For 9 crystals that contain phosphorus, the volume per atom, density and minimum direct gap given below were obtained from PBEsol calculations performed in VASP. The mean atomic mass follows from the formula alone and was not calculated.

<table>
<tr><th>crystal</th><th>volume per atom (Å³)</th><th>density (g/cm³)</th><th>minimum direct gap (eV)</th><th>mean atomic mass (u)</th></tr>
<tr><td>Sr3SbP (Pmm2)</td><td>39.940</td><td>3.5</td><td>0.2</td><td>83.12</td></tr>
<tr><td>NaLiP2Se4 (Cm)</td><td>21.505</td><td>3.9</td><td>0.3</td><td>50.97</td></tr>
<tr><td>Ga4InAs3P2 (R3m)</td><td>22.679</td><td>5.0</td><td>0.5</td><td>68.04</td></tr>
<tr><td>AlGa2BP4 (Pm)</td><td>17.819</td><td>3.5</td><td>0.7</td><td>37.64</td></tr>
<tr><td>BaMg2P2 (I4/mmm)</td><td>23.279</td><td>3.5</td><td>1.1</td><td>49.58</td></tr>
<tr><td>MgGeP2 (I-42d)</td><td>21.916</td><td>3.0</td><td>1.3</td><td>39.72</td></tr>
<tr><td>Zn2SiSnP4 (I-4)</td><td>20.456</td><td>4.1</td><td>1.4</td><td>50.18</td></tr>
<tr><td>Al3Ga5As4P4 (Cm)</td><td>21.464</td><td>4.1</td><td>1.4</td><td>53.32</td></tr>
<tr><td>Ga3PN2 (Cmc2_1)</td><td>13.785</td><td>5.4</td><td>1.8</td><td>44.69</td></tr>
</table>

The minimum direct gap of Ga3PN2, 1.8 eV, is the largest minimum direct gap in the set. At the other end lies Sr3SbP, with 0.2 eV. For the majority of entries, a larger volume per atom is accompanied by a smaller minimum direct gap. The tendency does not hold for BaMg2P2 relative to NaLiP2Se4: with 23.279 Å³ against 21.505 Å³, BaMg2P2 has the larger volume per atom, but its minimum direct gap of 1.1 eV is larger than that of NaLiP2Se4, 0.3 eV. Likewise, MgGeP2 has a larger volume per atom than AlGa2BP4 (21.916 Å³ and 17.819 Å³, respectively), while the minimum direct gap of MgGeP2 (1.3 eV) is larger than that of AlGa2BP4 (0.7 eV). For NaLiP2Se4 and MgGeP2, the volume per atom is almost the same (21.505 Å³ versus 21.916 Å³), whereas the minimum direct gap differs distinctly (0.3 eV versus 1.3 eV).